The following table holds the transverse speed of sound and maximum zone-centre phonon frequency without LO shift of 17 crystals that contain germanium. The values come from calculations in the unnamed code with PBEsol.

```
crystal              transverse speed of sound (km/s)  max. phonon at Γ, no LO shift (cm⁻¹)
Hf2GeN4 (I-42d)                                 2.880                                   777
Si7GeC8 (Pm)                                    7.082                                   894
RuWGe2 (Heusler)                                1.939                                   211
VWSi2Ge2 (Amm2)                                 4.157                                   371
Mg2SiGeN4 (Pc)                                  4.947                                   874
ZrGeO4 (Pmn2_1)                                 4.306                                   785
Zn2SiGeP4 (I-4)                                 3.718                                   468
Mg2SiGeO6 (R3)                                  5.016                                   728
Ti2TaGe6 (C222)                                 3.611                                   287
Si14GeSn (P-42m)                                4.416                                   492
ZnAg2GeSe2S2 (Fmm2)                             1.906                                   338
Ge2SnTe2Se (Cm)                                 2.076                                   170
InNi4Ge3 (Im-3m)                                1.635                                   243
Cu2GeTe3 (Imm2)                                 1.954                                   217
Ge2SnS3 (P-3m1)                                 3.037                                   248
Cs2GePbI6 (Fm-3m)                               1.378                                   126
Ca2GeO4 (P2_1/c)                                3.092                                   787
```

Crystals with a higher maximum zone-centre phonon frequency without LO shift tend to have a higher transverse speed of sound. Hf2GeN4 and VWSi2Ge2 depart from this tendency. The maximum zone-centre phonon frequency without LO shift of Hf2GeN4 is higher (777 cm⁻¹ against 371 cm⁻¹), but its transverse speed of sound is lower (2.880 km/s against 4.157 km/s). Likewise, Ca2GeO4 has a higher maximum zone-centre phonon frequency without LO shift than Si14GeSn (787 cm⁻¹ against 492 cm⁻¹) and still shows a lower transverse speed of sound (3.092 km/s against 4.416 km/s). A mean maximum zone-centre phonon frequency without LO shift of 767 cm⁻¹ is found for the 3 crystals that contain oxygen, compared with 408 cm⁻¹ for the rest. Si7GeC8 shows the highest maximum zone-centre phonon frequency without LO shift in the table, 894 cm⁻¹. The lowest maximum zone-centre phonon frequency without LO shift, 126 cm⁻¹, belongs to Cs2GePbI6.